Crystals of the CsCl type that contain mercury: elastic constant C12, lattice parameter a, maximum zone-centre phonon frequency without LO shift and transverse speed of sound

We calculated the elastic constant C12, lattice parameter a, maximum zone-centre phonon frequency without LO shift and transverse speed of sound of 6 crystals of the CsCl type that contain mercury with PET-OMat-S, using UPET 0.3.1. The table collects the results.

```
crystal	C12 (GPa)	a (Å)	max. phonon at Γ, no LO shift (cm⁻¹)	transverse speed of sound (km/s)
LuHg	56	3.646	76.5	1.52
BaHg	15	4.224	63.3	1.36
YHg	50	3.725	90.3	1.68
LiHg	13	3.334	243.6	1.64
SrHg	16	4.013	82.2	1.55
CaHg	25	3.802	122.5	1.59
```

- The transverse speed of sound ranges from 1.36 km/s for BaHg up to 1.68 km/s for YHg.
- Crystals with a higher maximum zone-centre phonon frequency without LO shift mostly have a higher transverse speed of sound too.
- YHg and LiHg are one counterexample. The maximum zone-centre phonon frequency without LO shift of LiHg (243.6 cm⁻¹) is higher than that of YHg (90.3 cm⁻¹), but the transverse speed of sound of LiHg (1.64 km/s) is lower than that of YHg (1.68 km/s).
- In CaHg 1.59 km/s, SrHg 1.55 km/s, BaHg 1.36 km/s, one element moves down its group and the transverse speed of sound decreases step by step.